## Computed density of states near the Fermi level and surface energy for a set of films that contain silicon

For 12 films that contain silicon, the density of states near the Fermi level and surface energy were determined by calculation. The method was LDA and the code was VASP.

```
crystal          crystal structure    film  DOS within 0.2 eV of the Fermi level (states/eV per atom)  surface energy (J/m²)
Co2NiSi6(11-20)              P-3m1   3.8 Å                                                       0.48                   1.88
PdPtSi2(010)                Pmc2_1  17.8 Å                                                       0.43                   2.36
ZrPtSi2(100)                Pmn2_1   8.1 Å                                                       0.36                   1.46
TiTaSi4(100)                  Pmma   3.6 Å                                                       0.73                   1.93
NiPtSi2(100)                Pmn2_1   7.0 Å                                                       0.40                   1.96
ZrVSi2(100)                 Pmn2_1   3.7 Å                                                       0.88                   2.21
Co2PdSi6(10-11)              P-3m1   6.2 Å                                                       0.33                   1.37
Ni2SiGe(010)                P2_1/m   5.0 Å                                                       0.43                   2.00
MoSi2(001)                  I4/mmm   7.8 Å                                                       0.50                   2.62
SrCuAgSi(11-20)                R3m   8.4 Å                                                       0.32                   1.04
TiWSi4(110)                   F222   6.0 Å                                                       0.63                   2.76
PdSi(001)                     Pnma   9.1 Å                                                       0.47                   1.90
```

Of the crystals considered, TiWSi4(110) has the highest surface energy, at 2.76 J/m², whereas SrCuAgSi(11-20) has the lowest, at 1.04 J/m². A higher surface energy is, for the most part, accompanied by a higher density of states near the Fermi level.

One exception is PdPtSi2(010) relative to TiTaSi4(100). The surface energy is 2.36 J/m² for PdPtSi2(010) and 1.93 J/m² for TiTaSi4(100), but the density of states near the Fermi level of PdPtSi2(010), 0.43 states/eV per atom, is lower than the 0.73 states/eV per atom of TiTaSi4(100). The tendency is broken too by NiPtSi2(100) relative to Co2NiSi6(11-20): despite the higher surface energy of NiPtSi2(100) (1.96 J/m², against 1.88 J/m² for Co2NiSi6(11-20)), the density of states near the Fermi level of NiPtSi2(100) (0.40 states/eV per atom) is lower than that of Co2NiSi6(11-20) (0.48 states/eV per atom). Despite an almost identical surface energy, at 1.93 J/m² for TiTaSi4(100) and 1.96 J/m² for NiPtSi2(100), the two crystals differ markedly in density of states near the Fermi level: 0.73 states/eV per atom against 0.40 states/eV per atom.